### Calculated mean nearest-neighbour distance and surface energy of films that contain rhodium

For 14 films that contain rhodium, the table shows the mean nearest-neighbour distance and surface energy. These were obtained from SevenNet-0 calculations in SevenNet 0.13.0.

| crystal | crystal structure | film | mean nearest-neighbour distance (Å) | surface energy (J/m²) |
|---|---|---|---|---|
| Al2RhRu(110) | P4/mmm | 8.5 Å | 2.5051 | 2.1 |
| Al9Rh2(001) | P2_1/c | 8.6 Å | 2.4761 | 1.0 |
| LaRhSi3(100) | I4mm | 12.7 Å | 2.5254 | 0.9 |
| ThAlRh(10-10) | P-62m | 12.3 Å | 2.7262 | 1.1 |
| Al5Co2Rh3(100) | C2/m | 6.0 Å | 2.4507 | 2.4 |
| MnRhSb(110) | half-Heusler | 4.2 Å | 2.5786 | 1.3 |
| HfRh3(111) | Cu3Au type | 9.1 Å | 2.6950 | 1.8 |
| MnRh(110) | CsCl type | 10.6 Å | 2.5863 | 1.5 |
| TiRhAs(110) | half-Heusler | 8.2 Å | 2.4441 | 1.1 |
| CoRh(001) | C2/m | 11.8 Å | 2.5025 | 1.8 |
| RhPb(10-10) | P6/mmm | 11.4 Å | 2.7719 | 1.0 |
| PtRhO4(010) | Cmmm | 12.8 Å | 1.9740 | 0.8 |
| Al3NiPtRh(110) | P4mm | 4.1 Å | 2.4812 | 1.4 |
| RhIrO4(010) | Cmmm | 6.4 Å | 1.9523 | 0.8 |

Knowing the mean nearest-neighbour distance of a crystal here says little about its surface energy.